**Calculated ionisation energy, band gap and electron affinity for films that contain calcium**

The ionisation energy, band gap and electron affinity of 7 films that contain calcium are given in the table. All of them were obtained from calculations with HSE06@PBE in GPAW. The structures were not relaxed with the same method. That step had been done with LDA beforehand.

| crystal | crystal structure | film | ionisation energy (eV) | band gap (eV) | electron affinity (eV) |
|---|---|---|---|---|---|
| BaCa2Sb2(11-20) | P-3m1 | 10.2 Å | 4.072 | 1.864 | 2.21 |
| CaO(001) | rock salt | 14.2 Å | 5.297 | 4.332 | 0.97 |
| CaZrO3(11-20) | P3m1 | 3.5 Å | 6.676 | 5.195 | 1.48 |
| Sr2CaF6(11-20) | P-3m1 | 5.9 Å | 8.085 | 7.283 | 0.80 |
| CaHfO2F2(11-20) | R3m | 5.5 Å | 8.225 | 6.132 | 2.09 |
| CaF2(110) | fluorite | 9.4 Å | 8.411 | 7.633 | 0.78 |
| CaMoO4(001) | I4_1/a | 13.8 Å | 8.497 | 5.205 | 3.29 |

The band gap is largest for CaF2(110) (7.633 eV) and smallest for BaCa2Sb2(11-20) (1.864 eV). As a rough guide, the crystals whose band gap is larger are mostly also the ones whose ionisation energy is higher. The tendency does not hold for Sr2CaF6(11-20) and CaMoO4(001). Although Sr2CaF6(11-20) has a larger band gap (7.283 eV against 5.205 eV), its ionisation energy (8.085 eV) is lower than that of CaMoO4(001) (8.497 eV). Among the 3 crystals that contain fluorine, the band gap averages 7.016 eV, while the other crystals average 4.149 eV. With a band gap of 5.195 eV, CaZrO3(11-20) is very close to CaMoO4(001) at 5.205 eV. Even so, the ionisation energy of CaZrO3(11-20) is 6.676 eV, clearly apart from the 8.497 eV of CaMoO4(001).